**Calculated surface energy, mean nearest-neighbour distance and work function for films that contain silicon**

Below are 12 films that contain silicon. For each, the table gives surface energy, mean nearest-neighbour distance and work function, calculated with PBEsol in GPAW 26.7.0.

\begin{tabular}{lrrrrr}
\hline
crystal & crystal structure & film & surface energy (J/m²) & mean nearest-neighbour distance (Å) & work function (eV) \\
\hline
ZrPtSi2(010) & Pmc2\_1 & 13.8 Å & 2.5 & 2.536 & 3.07 \\
Y2Al2SiGe(010) & Amm2 & 6.0 Å & 1.4 & 2.719 & 3.53 \\
ZrSiGe(001) & C2/c & 4.5 Å & 1.7 & 2.551 & 3.68 \\
TiNbSi2(010) & Cmmm & 6.7 Å & 1.5 & 2.573 & 3.92 \\
TiTaSi4(001) & P2/c & 8.3 Å & 2.7 & 2.509 & 4.29 \\
ZrSi2(001) & Cmcm & 5.5 Å & 1.9 & 2.528 & 4.34 \\
Si5Pb(110) & C2/m & 3.9 Å & 0.8 & 2.428 & 4.46 \\
HfNiSiGe(010) & P2\_1/m & 7.3 Å & 1.9 & 2.386 & 4.47 \\
Si2GeC(110) & I-42d & 8.8 Å & 1.6 & 2.001 & 4.72 \\
SiC2(11-20) & P-3m1 & 7.3 Å & 1.9 & 1.596 & 4.90 \\
PtIrSiGe(100) & Pmn2\_1 & 10.8 Å & 1.9 & 2.397 & 4.91 \\
CoSi2(111) & fluorite & 9.2 Å & 1.8 & 2.292 & 5.25 \\
\hline
\end{tabular}

- CoSi2(111) has the largest work function in the table, at 5.25 eV. ZrPtSi2(010) has the smallest work function, at 3.07 eV.
- Look at mean nearest-neighbour distance and work function side by side. A larger mean nearest-neighbour distance usually comes with a smaller work function.
- TiNbSi2(010) goes against this. Its mean nearest-neighbour distance is larger than that of ZrPtSi2(010), 2.573 Å against 2.536 Å. Yet its work function is larger: 3.92 eV against 3.07 eV.